# Surface energy and mean nearest-neighbour distance for a set of films that contain lithium

Below, 11 films that contain lithium are compared by their surface energy and mean nearest-neighbour distance. Every entry is a calculated result, obtained with PET-OMat-S in UPET.

| crystal | crystal structure | film | surface energy (J/m²) | mean nearest-neighbour distance (Å) |
|---|---|---|---|---|
| Li3Cd(110) | Fm-3m | 13.9 Å | 0.54 | 2.83 |
| CaLiAs(10-10) | P-62m | 12.4 Å | 0.87 | 2.78 |
| LiPd2Bi(110) | P4/mmm | 7.2 Å | 0.51 | 2.74 |
| LiZrTa(10-10) | P6_3/mmc | 8.2 Å | 1.38 | 2.72 |
| LiAl(110) | Fd-3m | 6.7 Å | 0.73 | 2.71 |
| SrLiSbS3(001) | P2_1/c | 12.1 Å | 0.29 | 2.54 |
| LiTiFePt(110) | F-43m | 4.2 Å | 1.51 | 2.52 |
| Li2GaRh(110) | F-43m | 6.3 Å | 1.00 | 2.52 |
| LiCuS(101) | P4_2/mmc | 6.4 Å | 0.25 | 2.33 |
| LiTaO3(11-20) | R-3 | 7.9 Å | 0.91 | 1.92 |
| LiCuO(110) | I4/mmm | 12.0 Å | 0.37 | 1.89 |

There is no discernible relation between the surface energy and the mean nearest-neighbour distance in these data. The surface energy ranges from 0.25 J/m² for LiCuS(101) to 1.51 J/m² for LiTiFePt(110).